Below are distance to the site's neighbours, change in volume per atom and maximum gap near the Fermi level for 12 point defects in crystals that contain tellurium. The values were computed with r2SCAN+D3(BJ), using VASP 6.6.1.

```
crystal     crystal structure                                                               defect  mean distance to neighbours (Å)  change in volume (%)  max. gap near the Fermi level (eV)
Bi3SbTe6                  R3m                                                             16.7% As                            2.845                 −6.75                                 0.3
BiSbTe2Se                  Pm                                                             12.5% As                            2.989                 −4.17                                 0.3
Sb6Te8Se                   Cm                                                             12.5% As                            2.978                 −4.13                                 0.3
Sb2TeSe2                  R3m                                                               25% Bi                            2.990                 −1.45                                 0.3
Sb2Te3                   R-3m                                           Be-doped, cell of 35 atoms                            3.170                 −1.19                                 0.6
BiSb3Te6                  R3m                                           Cl-doped, cell of 30 atoms                            3.044                 −0.30                                 0.3
GaTlTeSe                  R3m                                           Bi-doped, cell of 28 atoms                            2.700                 −0.02                                 0.3
Mo4TeSe3S4                 Pm                                                             12.5% Nb                            2.472                  0.28                                 0.6
Sb2Te2Se                  R3m                                           Pb-doped, cell of 35 atoms                            3.130                  0.37                                 0.5
BiSbTeSe2                  Cm                                           Cl-doped, cell of 30 atoms                            2.969                  0.78                                 0.7
ZnSnTe2                   R3m                                           Hg-doped, cell of 28 atoms                            2.785                  1.36                                 0.5
TeSe                   P3_221  I-doped, +1.6% biaxial strain in the (0001) plane, cell of 24 atoms                            3.030                  2.07                                 0.2
```

The data show no clear dependence of maximum gap near the Fermi level on distance to the site's neighbours. Of the crystals listed, Be-doped Sb2Te3 has the largest distance to the site's neighbours and Mo4TeSe3S4 with 12.5% Nb the smallest. The mean distance to the site's neighbours is 3.014 Å among the 8 crystals that contain antimony and 2.747 Å among the others.